This table covers 10 crystals that contain chromium. It gives their Young's modulus and Poisson's ratio, calculated with SevenNet-0. The program was SevenNet.

| crystal | structure | Young's modulus (GPa) | Poisson's ratio |
|---|---|---|---|
| Ta2CrC3 | Immm | 311.32 | 0.32 |
| Zr4CrC2N3 | I4/mmm | 282.42 | 0.28 |
| VCrB2 | P-1 | 269.96 | 0.34 |
| Ti3CrN4 | C2/m | 269.57 | 0.31 |
| ZrNbCrN3 | I4mm | 257.65 | 0.34 |
| CrWMo2N4 | P-3m1 | 231.42 | 0.38 |
| CrW3C2N2 | Fmm2 | 216.67 | 0.39 |
| CrInCN | P4/mmm | 176.17 | 0.35 |
| CrFeRh2 | I4/mmm | 114.00 | 0.40 |
| HfTaCrN3 | Imm2 | 91.83 | 0.44 |

Of all entries, HfTaCrN3 has the highest Poisson's ratio: 0.44. At the other end is Zr4CrC2N3, with 0.28. The Poisson's ratio and the Young's modulus tend to move in opposite directions. A higher Poisson's ratio usually comes with a lower Young's modulus. Compare Ta2CrC3 and Zr4CrC2N3. The Poisson's ratio of Ta2CrC3 is higher: 0.32 against 0.28. But its Young's modulus is higher: 311.32 GPa against 282.42 GPa.